### Results for maximum gap near the Fermi level, change in volume per atom and substitution energy of tantalum-doped crystals

The following table gives the calculated maximum gap near the Fermi level, change in volume per atom and substitution energy of 7 tantalum-doped crystals. The calculations were carried out with PBEsol in VASP 6.6.1.

| crystal | crystal structure | defect | max. gap near the Fermi level (eV) | change in volume (%) | substitution energy (eV) |
|---|---|---|---|---|---|
| SnSO | P2_13 | Ta-doped, cell of 24 atoms | 0.3 | 1.11 | -3.2 |
| ZnCdSn2O6 | R3 | Ta-doped, cell of 40 atoms | 1.3 | 0.75 | -3.2 |
| TiWO5 | Cc | Ta-doped, cell of 28 atoms | 2.0 | 0.49 | -0.6 |
| SrTiO3 | P4/mmm | Ta-doped, −0.75% biaxial strain in the (001) plane, cell of 40 atoms | 2.0 | 0.74 | 0.7 |
| TiSnPb2O6 | P4mm | Ta-doped, cell of 40 atoms | 2.3 | 0.35 | -3.4 |
| Sr2ZrTiO6 | I4/m | Ta-doped, cell of 40 atoms | 2.7 | -0.61 | 1.5 |
| Sr3V2O8 | R-3m | Ta-doped, cell of 26 atoms | 3.6 | 3.14 | -0.2 |

For these crystals, knowledge of the change in volume per atom gives no clear indication of the maximum gap near the Fermi level. At one end of the range lies Ta-doped Sr3V2O8, with a change in volume per atom of 3.14 %, and at the other end lies Ta-doped Sr2ZrTiO6, with a change in volume per atom of -0.61 %. The mean change in volume per atom is 0.24 % among the 4 crystals that contain titanium and 1.67 % among the remaining ones.

Only neutral defects are considered, and the atoms added or removed are exchanged with the pure elements.